# Work function, surface energy, maximum atomic spin moment and density of states near the Fermi level of films with (110) faces from calculation

For 10 films with (110) faces, the work function, surface energy, maximum atomic spin moment and density of states near the Fermi level given below were calculated with PBE using GPAW 26.7.0.

| crystal | crystal structure | film | work function (eV) | surface energy (J/m²) | max. spin moment of an atom (μB) | DOS within 0.2 eV of the Fermi level (states/eV per atom) |
|---|---|---|---|---|---|---|
| Fe(110) | fcc | 9.9 Å | 3.9 | 2.48 | 2.9 | 1.3 |
| CoCu3(110) | Fm-3m | 8.1 Å | 4.7 | 1.44 | 1.6 | 1.1 |
| ZnFeCo2(110) | P4/mmm | 8.1 Å | 4.8 | 1.99 | 2.8 | 1.0 |
| Co2Cu(110) | I4/mmm | 9.0 Å | 4.7 | 2.05 | 1.8 | 1.0 |
| MnCoSb(110) | half-Heusler | 8.2 Å | 4.5 | 1.41 | 3.4 | 0.9 |
| CoGe(110) | CsCl type | 4.1 Å | 4.5 | 1.07 | 0.7 | 0.9 |
| FeRh(110) | CsCl type | 8.5 Å | 4.8 | 1.87 | 3.2 | 0.8 |
| ScHfCo2(110) | Heusler | 6.7 Å | 4.0 | 1.81 | 0.1 | 0.8 |
| Ti2CrN3(110) | I4/mmm | 4.2 Å | 3.1 | 1.15 | 2.4 | 0.4 |
| MnPtSb(110) | half-Heusler | 8.8 Å | 4.5 | 1.00 | 3.9 | 0.4 |

MnPtSb(110) has the largest maximum atomic spin moment in the table, 3.9 μB, and ScHfCo2(110) the smallest, 0.1 μB. The maximum atomic spin moment does not follow the density of states near the Fermi level in any clear way here. Averaged over the 6 crystals that contain cobalt, the maximum atomic spin moment is 1.7 μB. For the remaining crystals the mean is 3.1 μB.